For 13 crystals of three elements we calculated the extinction coefficient at 193 nm, refractive index at 589 nm and refractive index at 193 nm with r2SCAN (shifted to the DD-r2SCANH gap), using VASP 6.6.1, and collected the results in the table below.

| crystal | structure | extinction coefficient at 193 nm | refractive index at 589 nm | refractive index at 193 nm |
|---|---|---|---|---|
| CdGeP2 | I-42d | 2.59 | 3.8 | 1.9 |
| SrTiO3 | cubic perovskite | 1.55 | 2.3 | 2.0 |
| CaTiO3 | cubic perovskite | 1.79 | 2.2 | 2.4 |
| SiSn6O8 | F-43m | 1.71 | 2.2 | 2.0 |
| Bi2TeO6 | Cmce | 0.87 | 2.2 | 3.0 |
| SiPb6O8 | F-43m | 1.82 | 2.1 | 2.4 |
| SiGe6O8 | F-43m | 0.88 | 2.0 | 2.6 |
| SrBi2O6 | P-31m | 0.52 | 2.0 | 2.1 |
| MgSiO3 | Cmcm | 0.00 | 1.7 | 1.7 |
| CsCdF3 | cubic perovskite | 0.00 | 1.5 | 1.5 |
| RbCdF3 | cubic perovskite | 0.00 | 1.4 | 1.4 |
| KCdF3 | cubic perovskite | 0.00 | 1.4 | 1.4 |
| NaCdF3 | cubic perovskite | 0.00 | 1.3 | 1.4 |

The refractive index at 589 nm ranges from 1.3 for NaCdF3 to 3.8 for CdGeP2. Across the table, a higher extinction coefficient at 193 nm tends to go with a higher refractive index at 589 nm. SiPb6O8 and SrTiO3 go against this tendency. SiPb6O8 has the higher extinction coefficient at 193 nm of the two (1.82 against 1.55), yet its refractive index at 589 nm (2.1) is lower than that of SrTiO3 (2.3).